Elastic constant C13 and elastic constant C33 for a set of crystals of three elements

Using SevenNet 0.13.0 at the SevenNet-l3i5 level, we obtained the elastic constant C13 and elastic constant C33 of 12 crystals of three elements, as listed below.

```
crystal,C13 (GPa),C33 (GPa)
VWN2 (P4/mmm),316,583
NiWGe (I4mm),228,280
ZrSiC2 (P3m1),86,297
Na3AsS4 (P-42_1c),11,30
RbAgCl2 (P-3m1),20,48
MnAg2N2 (P-3m1),54,173
Al2Co3Ni3 (P-6m2),120,314
FeNiPt (P3m1),123,358
Sr2Cd5Co5 (P-6m2),46,120
Sr2Cd5Ag5 (P-6m2),41,85
Lu2BiN (P4/nmm),33,148
Lu3GaO6 (R3),101,199
```

VWN2 shows the highest elastic constant C33 in the set, 583 GPa, and Na3AsS4 the lowest, 30 GPa. A higher elastic constant C13 is, for most entries, accompanied by a higher elastic constant C33. Exceptions do occur. NiWGe has a higher elastic constant C13 than Al2Co3Ni3 (228 GPa against 120 GPa), yet its elastic constant C33 is lower (280 GPa against 314 GPa). Averaged over the 3 crystals that contain silver, the elastic constant C33 is 102 GPa. The remaining ones average 259 GPa.